# Net spin moments per atom for a set of crystals of three elements

For 10 crystals of three elements, the net spin moments per atom were calculated with HSEsol in VASP, and the results are collected in the table. The calculations start from structures that had already been relaxed with PBE. The mean atomic mass in the table is not a result of the calculations but follows directly from the chemical formula.

| crystal | structure | mean atomic mass (u) | net moment per atom (μB) |
|---|---|---|---|
| CoCO3 | R-3c | 24 | 0.0 |
| VAsO4 | Cmcm | 32 | 0.3 |
| KTiS2 | R-3m | 38 | 0.2 |
| MnCr2S4 | spinel | 41 | 1.6 |
| VNiSi | half-Heusler | 46 | 0.3 |
| Rb2MoCl6 | Fm-3m | 53 | 0.2 |
| Na3GdBr6 | R3 | 71 | 0.7 |
| Ce2TeO2 | I4/mmm | 88 | 0.4 |
| Nd2TeS2 | P-3m1 | 96 | 1.2 |
| GdPtBi | half-Heusler | 187 | 2.3 |

The largest net spin moment per atom in the table belongs to GdPtBi (2.3 μB), the smallest to CoCO3 (0.0 μB). The mean atomic mass generally follows the net spin moment per atom. A larger net spin moment per atom usually comes with a higher mean atomic mass, though not in every case. The trend does not hold everywhere. Compared with Ce2TeO2, MnCr2S4 has a larger net spin moment per atom (1.6 μB against 0.4 μB), but its mean atomic mass is lower (41 u against 88 u).